Lattice parameter a, density of states near the Fermi level and band gap of crystals of space group Pmm2 that contain carbon

Below are the calculated lattice parameter a, density of states near the Fermi level and band gap of 6 crystals of space group Pmm2 that contain carbon. The calculations used GFN1-xTB as implemented in tblite.

\begin{tabular}{lrrr}
\hline
crystal & a (Å) & DOS within 0.2 eV of the Fermi level (states/eV per atom) & band gap (eV) \\
\hline
Si4GeC3 & 2.8563 & 0.139 & 0.000 \\
Si3GeSnC3 & 3.1340 & 0.184 & 0.000 \\
Si3Ge2PbC2 & 3.1805 & 0.248 & 0.000 \\
SiGe2C & 3.4970 & 0.303 & 0.000 \\
TiSi3C4 & 3.2277 & 0.474 & 0.000 \\
TaSi3Ge3C & 3.2999 & 0.584 & 0.000 \\
\hline
\end{tabular}

There is a general tendency for a higher density of states near the Fermi level to go with a larger lattice parameter a. The comparison of TiSi3C4 with SiGe2C runs against the tendency: the density of states near the Fermi level of TiSi3C4 is higher (0.474 states/eV per atom against 0.303 states/eV per atom), whereas its lattice parameter a is smaller (3.2277 Å against 3.4970 Å). Among these crystals, SiGe2C has the largest lattice parameter a, 3.4970 Å, and Si4GeC3 has the smallest, 2.8563 Å.